# Defect formation energy, maximum shift of a host atom, gap between filled and empty levels and outward shift of the neighbours of point defects in crystals that contain oxygen

I calculated the defect formation energy, maximum shift of a host atom, gap between filled and empty levels and outward shift of the neighbours of 18 point defects in crystals that contain oxygen with r2SCAN, using the unnamed code, and collect the results in the table below.

| crystal | crystal structure | defect | defect formation energy (eV) | max. shift of a host atom (Å) | gap between filled and empty levels (eV) | mean outward shift of neighbours (Å) |
|---|---|---|---|---|---|---|
| Si2GeSnO8 | P1 | O vacancy (site 6 of 8), cell of 23 atoms | 4.2 | 0.6 | 3.85 | −0.30 |
| Na3LiAl4O8 | C2 | O vacancy (site 3 of 4), cell of 31 atoms | 6.5 | 0.4 | 3.29 | −0.18 |
| KClO3 | R3m | O vacancy, cell of 44 atoms | 1.1 | 0.2 | 3.90 | −0.16 |
| Ga3InO6 | R3 | O vacancy (site 2 of 2), cell of 39 atoms | 4.4 | 0.5 | 2.14 | −0.08 |
| SiGe3O8 | P2/m | Si-on-Ge antisite (site 2 of 2), cell of 48 atoms | −3.1 | 0.1 | 3.22 | −0.07 |
| Si3GeO8 | Cmmm | Si-on-Ge antisite, cell of 48 atoms | −3.2 | 0.1 | 5.00 | −0.07 |
| In2O3 | Ia-3 | O vacancy, cell of 39 atoms | 4.3 | 0.1 | 1.27 | −0.02 |
| GaCuO2 | R-3m | Cu vacancy, cell of 27 atoms | 1.2 | 0.1 | 0.00 | 0.03 |
| Sc2GaInO6 | R3 | In-on-Ga antisite, cell of 40 atoms | 0.8 | 0.2 | 3.95 | 0.12 |
| MgGaInO4 | R3m | In-on-Ga antisite, cell of 28 atoms | 1.4 | 0.1 | 2.63 | 0.13 |
| Ga4InCu3O8 | Pmm2 | Cu vacancy (site 2 of 3), cell of 31 atoms | 0.5 | 0.5 | 0.00 | 0.13 |
| Zr3Hf3N4O6 | Cm | Zr vacancy (site 3 of 3), cell of 31 atoms | 13.5 | 0.2 | 0.42 | 0.13 |
| Ti2ZnCdO6 | R3 | Zn vacancy, cell of 39 atoms | 6.4 | 0.2 | 0.00 | 0.15 |
| MgZnO2 | R-3m | Mg vacancy, cell of 63 atoms | 7.6 | 0.2 | 0.00 | 0.17 |
| Os3Sn15O14 | Cm | Sn vacancy (site 5 of 11), cell of 31 atoms | 4.9 | 0.4 | 0.20 | 0.20 |
| ScTaPb2O6 | Amm2 | Pb vacancy, cell of 29 atoms | 4.4 | 0.7 | 0.96 | 0.24 |
| La2Ti2O7 | Fd-3m | Ti vacancy, cell of 43 atoms | 16.7 | 0.3 | 0.00 | 0.26 |
| Mn2O3 | Ia-3 | Mn vacancy (site 1 of 2), cell of 39 atoms | −1.5 | 0.4 | 0.52 | 0.32 |

The mean gap between filled and empty levels is 4.02 eV among the 3 crystals that contain germanium and 1.29 eV among those that do not. Crystals with a larger outward shift of the neighbours tend to have a smaller gap between filled and empty levels, although the trend is not strict. The trend breaks down for the Pb vacancy in ScTaPb2O6 relative to the Cu vacancy in GaCuO2. Its outward shift of the neighbours is larger, at 0.24 Å against 0.03 Å, but its gap between filled and empty levels is larger, at 0.96 eV against 0.00 eV. Each defect is treated as neutral, and atoms exchanged in forming it are referred to the pure elements.